# Computed maximum instantaneous d-shell moment and band gap for crystals of three elements

The table lists the maximum instantaneous d-shell moment and band gap of 13 crystals of three elements, calculated with PBEsol+DMFT in w2dynamics. The crystal structures had been relaxed beforehand with a different method, HSE06. The calculations assume a paramagnet at 600 K.

```
crystal,max. instantaneous moment of a d shell (μB),band gap (eV)
MnCd3Te4 (P-43m),4.8,1.3
MnZnF6 (Fm-3m),3.1,2.8
BaMnF6 (Fm-3m),3.1,3.8
MgMnF6 (Fm-3m),3.1,3.2
MgVO2 (C2/m),3.0,2.7
VAg3Te4 (P-43m),1.8,0.0
LiNbSe3 (R3c),1.7,0.9
LaNbS4 (C2/c),1.6,0.7
NbCuN2 (R-3m),1.5,0.7
AlGaRu (Fdd2),1.4,0.0
LiNbO3 (R3c),1.4,4.9
MgTiO3 (R-3),1.2,4.9
V2CuO6 (P-1),0.9,2.2
```

The table shows no clear relation between the maximum instantaneous d-shell moment and the band gap. The 4 crystals that contain oxygen have a mean band gap of 3.7 eV. The others have a mean band gap of 1.5 eV.